## Table of mean nearest-neighbour distance and surface energy for films that contain palladium

Here we collect the mean nearest-neighbour distance and surface energy of 8 films that contain palladium. The values come from calculations with MEAM, run in LAMMPS.

```
crystal      crystal structure    film  mean nearest-neighbour distance (Å)  surface energy (J/m²)
TiPd3(111)          Cu3Au type   6.7 Å                               2.7555                  2.033
FePd3(100)                Pmmn   8.9 Å                               2.6801                  1.697
Fe3Pd(111)          Cu3Au type   8.5 Å                               2.5728                  1.975
NiPd(100)                 C2/m   8.5 Å                               2.5628                  1.472
CoPd(11-20)               R-3m   5.3 Å                               2.5380                  2.032
CuPd(110)            CsCl type  18.8 Å                               2.5222                  1.479
Cu4Pd(010)                I4/m   3.7 Å                               2.4454                  1.420
AlPd(110)                P2_13   3.4 Å                               2.3289                  1.218
```

In this table, the mean nearest-neighbour distance of TiPd3(111) is the largest, at 2.7555 Å. That of AlPd(110) is the smallest, at 2.3289 Å. The mean nearest-neighbour distance tends to follow the surface energy. When the surface energy is higher, the mean nearest-neighbour distance is mostly larger. CoPd(11-20) and FePd3(100) break the pattern. The surface energy is 2.032 J/m² for CoPd(11-20) and 1.697 J/m² for FePd3(100). The mean nearest-neighbour distance is 2.5380 Å for CoPd(11-20) and 2.6801 Å for FePd3(100), so that of CoPd(11-20) is smaller.